## Results for crystals of space group Pmc2_1: minimum direct gap, mean nearest-neighbour distance and formation energy

The table below lists the minimum direct gap, mean nearest-neighbour distance and formation energy of 12 crystals of space group Pmc2_1, all calculated with PBE in VASP.

| crystal | minimum direct gap (eV) | mean nearest-neighbour distance (Å) | formation energy (eV/atom) |
|---|---|---|---|
| Zn2SeS | 1.54 | 2.393 | -0.7452 |
| GaPO4 | 2.55 | 1.759 | -1.7173 |
| Ga2AsP | 0.82 | 2.409 | -0.3679 |
| AgSbO2 | 1.08 | 2.183 | -0.7755 |
| TaNbAg2S6 | 0.46 | 2.390 | -0.6321 |
| Cu2IBr | 0.80 | 2.532 | -0.2804 |
| ScGaN2 | 2.55 | 2.003 | -1.0121 |
| LiTeH | 2.10 | 2.069 | -0.4109 |
| TaNbAu2S6 | 0.19 | 2.388 | -0.5674 |
| MgZnSn2O6 | 1.50 | 2.046 | -1.7537 |
| MgZnSi2O6 | 4.38 | 1.850 | -2.3116 |
| CaF2 | 6.64 | 2.284 | -3.7491 |

- There is a general trend in the table for the formation energy to be lower where the minimum direct gap is larger.
- An example that goes the other way: the minimum direct gap of LiTeH (2.10 eV) is larger than that of AgSbO2 (1.08 eV), and still LiTeH has a higher formation energy, -0.4109 eV/atom compared with -0.7755 eV/atom.
- The same happens with Ga2AsP and TaNbAg2S6. Although Ga2AsP has a larger minimum direct gap than TaNbAg2S6 (0.82 eV versus 0.46 eV), its formation energy of -0.3679 eV/atom is higher than that of TaNbAg2S6, which is -0.6321 eV/atom.
- Of all entries, CaF2 has the lowest formation energy and Cu2IBr the highest, at -3.7491 eV/atom and -0.2804 eV/atom respectively.